Let us work through a set of 19 crystals that contain tin. Their formation energy and mean nearest-neighbour distance were calculated with the unnamed code at the r2SCAN level and are listed below.

```
crystal	formation energy (eV/atom)	mean nearest-neighbour distance (Å)
Si2GeSnO8 (P2/m)	-2.26	1.8177
BaNaSnBiO6 (F-43m)	-1.78	2.2247
ThPtSn (half-Heusler)	-1.19	2.9432
ZrNi4Sn (F-43m)	-0.36	2.5637
NiCuPd4Sn2 (Pmmm)	-0.34	2.6954
CdAg2SnTe3S (Cc)	-0.30	2.6216
Ti12In2SiSn (P-6m2)	-0.29	2.8475
Ti2NiSn (Ama2)	-0.25	2.5858
CdSnAs2 (I-42d)	-0.21	2.6337
Cu3AuSn4 (C2)	-0.03	2.6042
InNiAu2Sn2 (Immm)	-0.03	2.7586
CoSn (P6/mmm)	0.05	2.5896
Si5Ge2Sn (Cm)	0.07	2.3992
AgAuSn8 (C222)	0.09	2.8970
Zn8SiGe2Sn (I4/mmm)	0.11	2.5423
Ag3Sn4 (Amm2)	0.17	2.9729
SnGeSiC (Imm2)	0.42	2.0012
SiGe2Sn3C2 (Cmm2)	0.56	2.1664
Si3Sn2C3 (P3m1)	1.19	2.0387
```

Reading down the formation energy column, Si3Sn2C3 has the highest value at 1.19 eV/atom, and Si2GeSnO8 has the lowest at -2.26 eV/atom. The mean nearest-neighbour distance and the formation energy do not seem to follow each other here in any clear way. The mean formation energy is 0.72 eV/atom for the 3 crystals that contain carbon and -0.41 eV/atom for those that do not.